### Computed density and volume per atom for crystals with the cubic perovskite structure

I computed the density and volume per atom of 13 crystals with the cubic perovskite structure at the SevenNet-0+D3(BJ) level with SevenNet, and the table below summarizes the values. The mean atomic mass in the table is not a result of the calculations but follows directly from the chemical formula.

| crystal | mean atomic mass (u) | density (g/cm³) | volume per atom (Å³) |
|---|---|---|---|
| YAlO3 | 33 | 5.4 | 10.06 |
| SrTiO3 | 37 | 5.1 | 12.02 |
| LaAlO3 | 43 | 6.6 | 10.84 |
| SrZrO3 | 45 | 5.2 | 14.56 |
| BaTiO3 | 47 | 6.0 | 12.88 |
| NaTaO3 | 50 | 6.7 | 12.46 |
| PbTiO3 | 61 | 8.2 | 12.28 |
| SrHfO3 | 63 | 7.5 | 13.99 |
| PbGeO3 | 66 | 9.4 | 11.58 |
| CsCdCl3 | 70 | 4.0 | 29.44 |
| CsSrI3 | 120 | 3.9 | 51.60 |
| CsBaI3 | 130 | 3.8 | 57.36 |
| CsPbI3 | 144 | 4.8 | 50.04 |

In this set, the density is highest for PbGeO3 and lowest for CsBaI3. Looking at the volumes per atom and densities together, a larger volume per atom is mostly accompanied by a lower density. For PbTiO3 and YAlO3, the trend is reversed: PbTiO3 has the larger volume per atom of the two (12.28 Å³ and 10.06 Å³), but the density of PbTiO3 (8.2 g/cm³) is higher than that of YAlO3 (5.4 g/cm³). Density is the mean atomic mass divided by the volume per atom. For PbTiO3 the mean atomic mass is 61 u and for YAlO3 it is 33 u, so PbTiO3 ends up denser even though each of its atoms takes up more room. The density increases monotonically along SrTiO3 5.1 g/cm³, SrZrO3 5.2 g/cm³, SrHfO3 7.5 g/cm³, where only one element changes down a group. Separating the 9 crystals that contain oxygen from the rest gives mean densities of 6.7 g/cm³ and 4.1 g/cm³, respectively.